## Crystals that contain nitrogen: band gaps

For 17 crystals that contain nitrogen I have put together the band gaps below. None of these numbers are measured. They come from B3LYP calculations run in VASP. For the crystal structures, a relaxation with another method, r2SCAN, was done first. Unlike the other columns, the mean atomic mass is simply worked out from the formula and is not a computed result.

| crystal | structure | band gap (eV) | mean atomic mass (u) |
|---|---|---|---|
| AlN | wurtzite | 6.2 | 20 |
| AlGaIn2N4 | Ama2 | 2.4 | 48 |
| Al2InBN4 | P3m1 | 2.8 | 29 |
| Sc2BN3 | P3m1 | 3.3 | 24 |
| Sc2AlIn3N6 | P2/m | 2.4 | 45 |
| MoN2 | P6_3/mmc | 2.0 | 41 |
| Y2Sc3Al3N8 | Cm | 2.4 | 32 |
| Sc5InN6 | P-6m2 | 2.6 | 35 |
| YScGa4N6 | Cm | 4.3 | 41 |
| LaYN2 | P4/mmm | 1.1 | 64 |
| AlGaIn2N4 | Aem2 | 2.5 | 48 |
| ScInN2 | Cm | 2.5 | 47 |
| ScAl2In3N6 | P2/m | 2.5 | 44 |
| YN | rock salt | 1.6 | 51 |
| GaN | wurtzite | 3.6 | 42 |
| ScInN2 | P2/m | 3.1 | 47 |
| TiPbN2 | P4/nmm | 1.4 | 71 |

On the whole, the band gap goes down as the mean atomic mass goes up: where the mean atomic mass is higher, the band gap is mostly smaller. Compare ScInN2 (P2/m) with Y2Sc3Al3N8: the mean atomic mass is 47 u for ScInN2 (P2/m) and 32 u for Y2Sc3Al3N8, so ScInN2 (P2/m) has the higher mean atomic mass. Even so, its band gap of 3.1 eV is larger than the 2.4 eV of Y2Sc3Al3N8. Of the crystals in the table, AlN has the largest band gap (6.2 eV) and LaYN2 the smallest band gap (1.1 eV).